The table lists the net spin moment per atom and density of states near the Fermi level of 11 crystals of two elements, calculated with LDA+SOC in VASP. These calculations used structures relaxed in advance with r2SCAN.

```
crystal   structure  net moment per atom (μB)  DOS within 0.2 eV of the Fermi level (states/eV per atom)
FeNi         P4/mmm                      1.58                                                      0.734
Mn3Ge      P6_3/mmc                      1.43                                                      1.485
Mn2N          P-31m                      1.22                                                      0.987
MnAu3    Cu3Au type                      1.07                                                      0.737
MnAg3    Cu3Au type                      1.05                                                      0.831
FeTe      NiAs type                      1.03                                                      1.192
MnPt3    Cu3Au type                      1.02                                                      0.915
MnCu3    Cu3Au type                      0.94                                                      0.879
VPt       CsCl type                      0.81                                                      1.870
VRh       CsCl type                      0.76                                                      1.780
VO2        P4_2/mnm                      0.30                                                      0.665
```

The net spin moment per atom ranges from 0.30 μB for VO2 to 1.58 μB for FeNi. The net spin moment per atom does not vary in any consistent way with the density of states near the Fermi level among these crystals. In the series MnCu3 0.94 μB, MnAg3 1.05 μB, MnAu3 1.07 μB, in which one element is replaced by the next member of its group, the net spin moment per atom rises at each step. The 3 crystals in the table that contain vanadium differ in mean net spin moment per atom from the others: 0.62 μB compared with 1.17 μB.